Minimum direct gap, effective hole mass, lattice parameter a and effective electron mass for a set of crystals of space group Imm2 that contain arsenic

Listed below are 9 crystals of space group Imm2 that contain arsenic, each with its minimum direct gap, effective hole mass, lattice parameter a and effective electron mass, all calculated with PBEsol as implemented in Quantum ESPRESSO 7.5.

```
crystal,minimum direct gap (eV),hole mass (mₑ),a (Å),electron mass (mₑ)
Al3BiAs2,0.585,0.348,4.165,0.059
B3SbAsP,0.472,0.239,3.414,0.330
B3Sb2As,1.197,0.215,3.589,0.296
AlIn2AsP2,0.971,0.170,4.112,0.076
Al3In2As4P,0.980,0.168,4.093,0.080
Al3GaInAs5,0.878,0.161,4.070,0.071
Al3Ga2Sb4As,0.482,0.115,4.278,0.058
AlGa2SbAs2,0.409,0.087,4.122,0.037
AlGaInAs3,0.434,0.083,4.098,0.035
```

The effective electron mass and the lattice parameter a move in opposite directions in most cases, though not in every pair of crystals. Al3BiAs2 departs from this tendency. Its effective electron mass is larger than that of AlGaInAs3 (0.059 mₑ against 0.035 mₑ), yet its lattice parameter a is larger (4.165 Å against 4.098 Å). Within this set, the largest lattice parameter a belongs to Al3Ga2Sb4As (4.278 Å), while the smallest lattice parameter a is found for B3SbAsP (3.414 Å).